### Basal-plane product of resistivity and mean free path, volume per atom and basal-plane Drude plasma energy for a set of crystals that contain silver

The basal-plane product of resistivity and mean free path, volume per atom and basal-plane Drude plasma energy in this table were calculated for 8 crystals that contain silver with PBEsol. The calculations were run in VASP 6.6.1.

| crystal | structure | basal-plane product of resistivity and mean free path (×10⁻¹⁶ Ω m²) | volume per atom (Å³) | basal-plane Drude plasma energy (eV) |
|---|---|---|---|---|
| In4AgAu | P4/mmm | 10.799 | 23.39 | 7.51 |
| InAg5 | R32 | 11.511 | 17.31 | 7.16 |
| AgPd | P4/nmm | 8.209 | 15.49 | 6.36 |
| Al2NiAg | R-3m | 9.549 | 14.16 | 6.35 |
| NiCu2Ag | P4mm | 8.295 | 12.42 | 5.86 |
| TiGaAgRu | I-4m2 | 9.662 | 14.74 | 4.65 |
| TiAlAg | I4mm | 14.400 | 15.93 | 3.89 |
| YAgSn | P6_3mc | 52.294 | 22.91 | 2.32 |

In4AgAu shows the largest volume per atom in the table (23.39 Å³), while the smallest belongs to NiCu2Ag (12.42 Å³). Where the basal-plane product of resistivity and mean free path is larger, the volume per atom is mostly larger as well.

Al2NiAg goes against this trend. Its basal-plane product of resistivity and mean free path is larger than that of AgPd, 9.549 ×10⁻¹⁶ Ω m² against 8.209 ×10⁻¹⁶ Ω m². Yet its volume per atom is smaller, 14.16 Å³ against 15.49 Å³. The tendency is broken again by TiAlAg and In4AgAu. With 14.400 ×10⁻¹⁶ Ω m², the basal-plane product of resistivity and mean free path of TiAlAg is larger than the 10.799 ×10⁻¹⁶ Ω m² of In4AgAu, whereas its volume per atom is smaller, at 15.93 Å³ compared with 23.39 Å³.